Here 12 copper-doped crystals are listed with distance to the site's neighbours and maximum atomic spin moment. These values were calculated in VASP 6.6.1 with PBEsol.

```
crystal,crystal structure,defect,mean distance to neighbours (Å),max. spin moment of an atom (μB)
CrAgSe2,R3m,"Cu-doped, cell of 28 atoms",2.50,2.94
FeCo,R-3m,"Cu-doped, cell of 32 atoms",2.48,2.41
Fe2Ni,CdI2 type,"Cu-doped, cell of 27 atoms",2.45,2.38
Mg2Mn3AlSe8,R-3m,"Cu-doped, cell of 28 atoms",2.40,3.59
Mg3MnO4,Pm-3m,"Cu-doped, cell of 32 atoms",2.19,4.23
MgZnCdO3,P3m1,"Cu-doped, cell of 24 atoms",2.16,0.57
ZrHfO4,Pc,"Cu-doped, cell of 24 atoms",2.13,0.38
Ba2MgWO6,Fm-3m,"Cu-doped, cell of 40 atoms",2.10,0.61
Mg3Zn5O8,Pm,"Cu-doped, cell of 32 atoms",1.99,0.57
ZnO,wurtzite,"Cu-doped, cell of 36 atoms",1.98,0.55
MgZn2O3,P3m1,"Cu-doped, cell of 36 atoms",1.98,0.56
BaNiO3,P6_3mc,"Cu-doped, cell of 30 atoms",1.93,0.37
```

At 2.50 Å, Cu-doped CrAgSe2 has the largest distance to the site's neighbours in the table. At the other end stands Cu-doped BaNiO3, with 1.93 Å. In most pairs of crystals, the one with the larger distance to the site's neighbours also has the larger maximum atomic spin moment. The tendency fails for Cu-doped FeCo and Cu-doped Mg3MnO4. The distance to the site's neighbours is 2.48 Å for Cu-doped FeCo and 2.19 Å for Cu-doped Mg3MnO4. The maximum atomic spin moment is 2.41 μB for Cu-doped FeCo and 4.23 μB for Cu-doped Mg3MnO4, so that of Cu-doped FeCo is smaller. The 8 crystals that contain oxygen have a mean distance to the site's neighbours of 2.06 Å. For the others the mean is 2.46 Å.